# Summary of density, lattice parameter a and formation energy for crystals of space group P4/nmm that contain lead

The table below gives the calculated density, lattice parameter a and formation energy of 7 crystals of space group P4/nmm that contain lead, obtained with MACE-MPA-0 in MACE 0.3.16.

| crystal | density (g/cm³) | a (Å) | formation energy (eV/atom) |
|---|---|---|---|
| CaTa2Pb2 | 10.845 | 4.2068 | 0.62 |
| CaHf2Pb2 | 9.473 | 4.4564 | 0.19 |
| CaZr2Pb2 | 7.354 | 4.4309 | 0.03 |
| SnPbTeSe | 7.038 | 4.4581 | −0.43 |
| LaNbAlPbO6 | 7.392 | 5.6557 | −2.70 |
| BaZrNbPbO6 | 7.085 | 5.9041 | −2.72 |
| LaTiAlPbO6 | 7.216 | 5.5252 | −2.92 |

On the whole, the lattice parameter a is smaller where the formation energy is higher. Not every pair fits. CaHf2Pb2 has a formation energy of 0.19 eV/atom and CaZr2Pb2 one of 0.03 eV/atom, yet the lattice parameter a of CaHf2Pb2 (4.4564 Å) is larger than that of CaZr2Pb2 (4.4309 Å). The largest lattice parameter a belongs to BaZrNbPbO6 (5.9041 Å), the smallest lattice parameter a to CaTa2Pb2 (4.2068 Å).